Each of the 18 crystals with the half-Heusler structure in the table was calculated with PBE in VASP, and the columns give the resulting lattice parameter a and elastic constant C11.

| crystal | a (Å) | C11 (GPa) |
|---|---|---|
| TiPtGe | 5.99 | 203.57 |
| LiMgHg | 6.39 | 27.99 |
| IrMoSi | 5.86 | 284.24 |
| HfPtGe | 6.17 | 207.09 |
| KInSn | 7.48 | 43.77 |
| YCdPd | 6.68 | 107.49 |
| VRuSi | 5.72 | 218.82 |
| MgAuSn | 6.51 | 96.56 |
| LiMgSn | 6.43 | 48.35 |
| KNaO | 6.11 | 73.81 |
| MnPtSi | 5.81 | 164.02 |
| TaNiSi | 5.67 | 276.35 |
| AlNiCu | 5.58 | 131.74 |
| ScNiSb | 6.12 | 194.16 |
| AlInCu | 6.10 | 113.36 |
| ScAuGe | 6.28 | 127.90 |
| MgCuSn | 6.25 | 107.05 |
| YRuBi | 6.67 | 147.93 |

Where the elastic constant C11 is higher, the lattice parameter a is usually smaller. Compare YRuBi and KNaO: the elastic constant C11 is 147.93 GPa for YRuBi and 73.81 GPa for KNaO, yet the lattice parameter a of YRuBi, 6.67 Å, is larger than that of KNaO, 6.11 Å. The tendency also fails for HfPtGe relative to AlNiCu: despite a higher elastic constant C11 (207.09 GPa against 131.74 GPa), HfPtGe shows a larger lattice parameter a, namely 6.17 Å against 5.58 Å. Of all entries, KInSn has the largest lattice parameter a, 7.48 Å, and AlNiCu the smallest, 5.58 Å. The mean lattice parameter a is 6.67 Å among the 4 crystals that contain tin and 6.08 Å among the others.